## Table of distance to the site's neighbours and change in volume per atom for point defects in crystals that contain gallium

Below are 19 point defects in crystals that contain gallium. For each, the distance to the site's neighbours and change in volume per atom are given. The values come from PET-OMAD-S calculations in UPET.

```
crystal,crystal structure,defect,mean distance to neighbours (Å),change in volume (%)
GaP,zinc blende,25% Se,2.525,5.77
Ga4GeO8,C2/m,6.25% S,2.244,5.16
Ga3SbAsP,P3m1,16.7% Sn,2.739,4.63
Ga5Sb4As,R3m,25% Te,2.749,2.70
Al3GaNi4,P4/mmm,8.33% In,2.583,1.83
MgGaAu,P-62m,11.1% In,2.834,1.58
AlGa4As4P,R3m,"Sb-doped, cell of 30 atoms",2.582,1.57
Ga4In3As5P2,R3m,6.67% Te,2.755,1.40
AlGa5In2,Fmmm,5% Hg,3.077,1.31
Al2Ga3Sb5,I-4m2,10% Bi,2.715,0.95
Nb2GaC,P6_3/mmc,12.5% Al,2.971,0.15
Ga3B4P7,I-4m2,16.7% Ge,2.290,0.10
AlGaBi2,P3m1,"25% Si, +2% biaxial strain in the (0001) plane",2.762,-0.21
Al3Ga4P7,R3m,8.33% Si,2.286,-0.46
AlGaAsP,Pmm2,25% Zn,2.384,-0.46
Ga6SbAs5,R3,20% Si,2.390,-0.49
AlGaIn2Sb4,P-42m,25% Mg,2.752,-0.52
GaInSbP,P3m1,25% Si,2.469,-0.53
GaInSb2,Cm,"Zn-doped, cell of 24 atoms",2.622,-2.07
```

The largest change in volume per atom belongs to GaP with 25% Se, at 5.77 %. The smallest change in volume per atom belongs to Zn-doped GaInSb2, at -2.07 %. There is no clear link between the distance to the site's neighbours and the change in volume per atom in these data. Same distance to the site's neighbours, nearly: 2.739 Å for Ga3SbAsP with 16.7% Sn, 2.762 Å for AlGaBi2 with 25% Si. The change in volume per atom, however, is 4.63 % and -0.21 %.